The following table reports calculated values of the electron affinity, ionisation energy and minimum direct gap for 8 films that contain tin, obtained at the PBE level in Quantum ESPRESSO.

```
crystal,crystal structure,film,electron affinity (eV),ionisation energy (eV),minimum direct gap (eV)
ZrHfNi2Sn2(11-20),R3m,4.3 Å,3.815,4.10,0.4
Ge2SnTe3(11-20),–,"13 Å, Sn at the surface",3.906,4.11,0.3
SnPbTe2(110),P4/mmm,9.7 Å,3.845,4.19,0.3
SiSn(100),Pmm2,"6.4 Å, H-capped",3.398,4.72,1.3
Ge3Sn(100),Pmn2_1,"8.4 Å, H-capped",3.594,4.73,1.1
Si2Ge3Sn(11-20),P3m1,"4.1 Å, H-capped",3.112,5.02,2.0
SnO2(0001),P3_121,12.8 Å,5.936,7.38,1.5
Rb2SnF6(10-10),P-3m1,21.4 Å,2.188,7.42,5.3
```

In most of these crystals a larger minimum direct gap is matched by a higher ionisation energy, although this holds as a tendency rather than a rule. One pair that goes against it is ZrHfNi2Sn2(11-20) and SnPbTe2(110). Although ZrHfNi2Sn2(11-20) has the larger minimum direct gap, 0.4 eV compared with 0.3 eV, its ionisation energy of 4.10 eV is lower than the 4.19 eV of SnPbTe2(110).